**Point defects in crystals that contain nickel: outward shift of the neighbours and maximum shift of a host atom**

For 8 point defects in crystals that contain nickel, the table gives the outward shift of the neighbours and maximum shift of a host atom obtained from SevenNet-0 calculations in SevenNet.

| crystal | crystal structure | defect | mean outward shift of neighbours (Å) | max. shift of a host atom (Å) |
|---|---|---|---|---|
| FeNi | WC type | Ni-on-Fe antisite, cell of 36 atoms | -0.005 | 0.01 |
| Co2NiPt | P4/mmm | Co-on-Ni antisite, cell of 32 atoms | 0.005 | 0.01 |
| FeNi4 | I4/m | Fe-on-Ni antisite, cell of 30 atoms | 0.000 | 0.02 |
| CoNiSi4 | R-3m | Co-on-Ni antisite, cell of 24 atoms | -0.038 | 0.04 |
| Ni2Pd | P-3m1 | Pd-on-Ni antisite, cell of 27 atoms | 0.043 | 0.09 |
| Fe2Ni3Pt3 | Pmm2 | Pt-on-Fe antisite (site 2 of 2), cell of 32 atoms | 0.048 | 0.11 |
| CoNi2Si6 | P-3m1 | Ni-on-Si antisite (next to 1 Co and 3 Ni), cell of 36 atoms | 0.171 | 0.21 |
| Ba4FeNiO8 | Pc | O vacancy (site 8 of 8), cell of 27 atoms | 0.234 | 0.39 |

Of all entries, the O vacancy in Ba4FeNiO8 shows the largest outward shift of the neighbours and the Co-on-Ni antisite in CoNiSi4 the smallest, with 0.234 Å and -0.038 Å respectively. Where the maximum shift of a host atom is larger, the outward shift of the neighbours is usually larger too. Compare the Co-on-Ni antisite in CoNiSi4 and the Co-on-Ni antisite in Co2NiPt. Although the maximum shift of a host atom of the Co-on-Ni antisite in CoNiSi4 is larger (0.04 Å against 0.01 Å), its outward shift of the neighbours (-0.038 Å) is smaller than the 0.005 Å of the Co-on-Ni antisite in Co2NiPt.